**Computed Poisson's ratio, Young's modulus and elastic constant C11 across crystals of space group P-6m2 that contain oxygen**

Here we look at 6 crystals of space group P-6m2 that contain oxygen. Their Poisson's ratio, Young's modulus and elastic constant C11 were calculated in SevenNet 0.13.0 with SevenNet-l3i5+D3(BJ), and the table below shows the results.

```json
[
  {"crystal": "KCdHCO3", "Poisson's ratio": 0.375, "Young's modulus (GPa)": 41.52, "C11 (GPa)": 81},
  {"crystal": "KCdCClO3", "Poisson's ratio": 0.339, "Young's modulus (GPa)": 46.54, "C11 (GPa)": 89},
  {"crystal": "Ga2InCuO4", "Poisson's ratio": 0.315, "Young's modulus (GPa)": 134.98, "C11 (GPa)": 203},
  {"crystal": "YSc2AlO6", "Poisson's ratio": 0.356, "Young's modulus (GPa)": 143.06, "C11 (GPa)": 250},
  {"crystal": "Sc2AlInO6", "Poisson's ratio": 0.335, "Young's modulus (GPa)": 173.24, "C11 (GPa)": 270},
  {"crystal": "AlGaIn2O6", "Poisson's ratio": 0.310, "Young's modulus (GPa)": 202.76, "C11 (GPa)": 267}
]
```

Crystals with a higher Young's modulus tend to have a lower Poisson's ratio. Not every pair follows the trend. Compare YSc2AlO6 and KCdCClO3: the Young's modulus is 143.06 GPa for YSc2AlO6 and 46.54 GPa for KCdCClO3, while the Poisson's ratio is 0.356 and 0.339, so here the Poisson's ratio is higher for the crystal whose Young's modulus is higher. The 3 crystals that contain indium have a mean Poisson's ratio of 0.320, while the others average 0.357. As for the Poisson's ratio, the two ends of the range are marked by KCdHCO3 with 0.375 and by AlGaIn2O6 with 0.310.